### Point defects in crystals that contain aluminium: calculated outward shift of the neighbours, maximum shift of a host atom and density of states near the Fermi level

For 7 point defects in crystals that contain aluminium we calculated the outward shift of the neighbours, maximum shift of a host atom and density of states near the Fermi level with PBEsol, using VASP. The results are collected in the table below.

```
crystal    crystal structure                                             defect  mean outward shift of neighbours (Å)  max. shift of a host atom (Å)  DOS within 0.4 eV of the Fermi level (states/eV per atom)
Al3Rh             Cu3Au type                       Al vacancy, cell of 31 atoms                                 -0.05                           0.16                                                       0.29
AlSb                      P1         Sb vacancy (site 5 of 5), cell of 29 atoms                                  0.26                           0.31                                                       0.43
Ti2NbAl5                Pmm2  Nb-on-Al antisite (site 2 of 5), cell of 32 atoms                                 -0.01                           0.06                                                       0.59
Al6Cu2Ru               P-3m1                Al-on-Cu antisite, cell of 36 atoms                                  0.14                           0.23                                                       0.35
Al4NiCuW2             P4/mmm                Ni-on-Cu antisite, cell of 32 atoms                                 -0.01                           0.02                                                       0.76
MgAl3                   Cmmm                       Mg vacancy, cell of 31 atoms                                 -0.07                           0.12                                                       0.39
Sc2ZnAl              Heusler                       Zn vacancy, cell of 31 atoms                                 -0.07                           0.07                                                       0.70
```

The density of states near the Fermi level spans a range from 0.29 states/eV per atom for the Al vacancy in Al3Rh up to 0.76 states/eV per atom for the Ni-on-Cu antisite in Al4NiCuW2. Sorting by maximum shift of a host atom and by density of states near the Fermi level gives broadly opposite orders, since crystals with a larger maximum shift of a host atom tend to have a lower density of states near the Fermi level. A counterexample: the Sb vacancy in AlSb (maximum shift of a host atom 0.31 Å, density of states near the Fermi level 0.43 states/eV per atom) and the Al vacancy in Al3Rh (maximum shift of a host atom 0.16 Å, density of states near the Fermi level 0.29 states/eV per atom). The maximum shift of a host atom of the Sb vacancy in AlSb is larger, yet its density of states near the Fermi level is higher.